Calculated Young's modulus and elastic constant C11 of crystals of space group P4/mmm

I used MACE 0.3.16 with MACE-MPA-0 to calculate the Young's modulus and elastic constant C11 of 10 crystals of space group P4/mmm. The table collects the results.

```
crystal	Young's modulus (GPa)	C11 (GPa)
Mn2ZnFeC	224	277.72
Ba2LaTi3O8	189	267.81
Ba3Zr2HfO9	224	290.76
K2TaNbO6	265	303.32
Al2Rh	174	257.15
FeNiPdPt	232	287.63
Li2PbAsN	71	111.42
Li2ZnSeO	104	111.84
TiCo2Ni	292	324.65
BaSrTa2O6	188	321.55
```

- Of the crystals listed, TiCo2Ni has the highest elastic constant C11 (324.65 GPa) and Li2PbAsN the lowest elastic constant C11 (111.42 GPa).
- In most pairs of crystals, the one with the higher elastic constant C11 also has the higher Young's modulus.
- I note BaSrTa2O6 and FeNiPdPt as one departure from the rule. The elastic constant C11 of BaSrTa2O6 (321.55 GPa) is higher than that of FeNiPdPt (287.63 GPa), and still its Young's modulus, 188 GPa, is lower than 232 GPa.
- The crystals TiCo2Ni and BaSrTa2O6 have nearly the same elastic constant C11 (324.65 GPa and 321.55 GPa), but their Young's modulus differs clearly: 292 GPa against 188 GPa.